**The density of states near the Fermi level and work function of single layers compared**

For this exercise we take 8 single layers and tabulate their density of states near the Fermi level and work function, values that were calculated with LDA using VASP 6.6.1. The calculations were done on structures relaxed beforehand with a separate method, PBEsol.

```
crystal	DOS within 0.2 eV of the Fermi level (states/eV per atom)	work function (eV)
AgC12	0.079	4.51
LiC12	0.169	3.65
ReSeS	0.268	4.64
ReWS4	0.492	4.55
ReMoS4	0.493	4.71
Zr2VWS8	0.602	5.71
Zr2VWSe8	0.619	5.29
Zr2VWTe8	0.673	4.85
```

As a rule, though not without exceptions, a larger work function goes together with a higher density of states near the Fermi level in this table. One exception is Zr2VWS8 compared with Zr2VWTe8. Its work function of 5.71 eV exceeds the 4.85 eV of Zr2VWTe8, while its density of states near the Fermi level of 0.602 states/eV per atom is lower than the 0.673 states/eV per atom of Zr2VWTe8.